The table below lists the outward shift of the neighbours, defect formation energy and maximum shift of a host atom of 7 point defects in crystals that contain sulfur, all calculated with PBE+D3(BJ) in the unnamed plane-wave code.

| crystal | crystal structure | defect | mean outward shift of neighbours (Å) | defect formation energy (eV) | max. shift of a host atom (Å) |
|---|---|---|---|---|---|
| SiSnS4 | P-4m2 | Si vacancy, cell of 23 atoms | -0.3 | 5.2 | 0.48 |
| Nb2Se3S | P-6m2 | S-on-Se antisite (site 1 of 3), cell of 36 atoms | 0.0 | -0.5 | 0.04 |
| Mo4TeSe4S3 | Pm | S vacancy (site 3 of 3), cell of 23 atoms | 0.0 | 3.6 | 0.09 |
| Hf3Sn3Te4Se2S6 | P3 | S-on-Se antisite (next to 3 Hf), cell of 36 atoms | 0.0 | -0.5 | 0.03 |
| W2SeS3 | Pmm2 | S-on-Se antisite, cell of 24 atoms | 0.0 | -0.6 | 0.02 |
| TaWSe3S | P3m1 | Ta vacancy, cell of 23 atoms | 0.0 | 4.5 | 0.14 |
| TiSn3Se4S4 | P3m1 | Se vacancy (site 3 of 4), cell of 47 atoms | 0.3 | 2.0 | 0.28 |

The defect formation energy and the maximum shift of a host atom broadly rise together: the crystals with a higher defect formation energy are, for the most part, those with a larger maximum shift of a host atom. Compare the S vacancy in Mo4TeSe4S3 with the Se vacancy in TiSn3Se4S4: the S vacancy in Mo4TeSe4S3 has the higher defect formation energy, 3.6 eV as against 2.0 eV, and yet its maximum shift of a host atom (0.09 Å) is smaller than that of the Se vacancy in TiSn3Se4S4 (0.28 Å). The 3 crystals that contain tin have a mean maximum shift of a host atom of 0.26 Å, while the others average 0.07 Å. The largest maximum shift of a host atom in the table belongs to the Si vacancy in SiSnS4, at 0.48 Å, and the smallest to the S-on-Se antisite in W2SeS3, at 0.02 Å. All defects are taken as neutral, with energies referred to atoms exchanged with the pure elements.